## Calculated band gap and electron affinity for films with (110) faces

The table below lists the band gap and electron affinity of 8 films with (110) faces, all calculated with PBEsol in Quantum ESPRESSO.

```
crystal	crystal structure	film	band gap (eV)	electron affinity (eV)
KF(110)	rock salt	9.4 Å	4.7	0.904
Na4H3F(110)	P4/mmm	4.7 Å	3.2	0.966
Ba2YNbO6(110)	Fm-3m	8.9 Å	2.4	3.004
C(110)	diamond	10.1 Å, H-capped	2.1	0.981
SiSn(110)	zinc blende	10.6 Å, H-capped	1.0	3.510
Pb3TeSe2(110)	I4/mmm	6.2 Å	0.9	3.432
Be3Te2O(110)	–	12 Å, O at the surface	0.6	3.947
PdPtS2(110)	Pmm2	15.1 Å	0.2	5.295
```

In general, the electron affinity goes down as the band gap goes up, although not in every case. One case that goes against this is Ba2YNbO6(110) compared with C(110). With a band gap of 2.4 eV against 2.1 eV, Ba2YNbO6(110) has the larger band gap, but its electron affinity of 3.004 eV is larger than the 0.981 eV of C(110). The largest band gap we found belongs to KF(110), at 4.7 eV. The smallest belongs to PdPtS2(110), at 0.2 eV.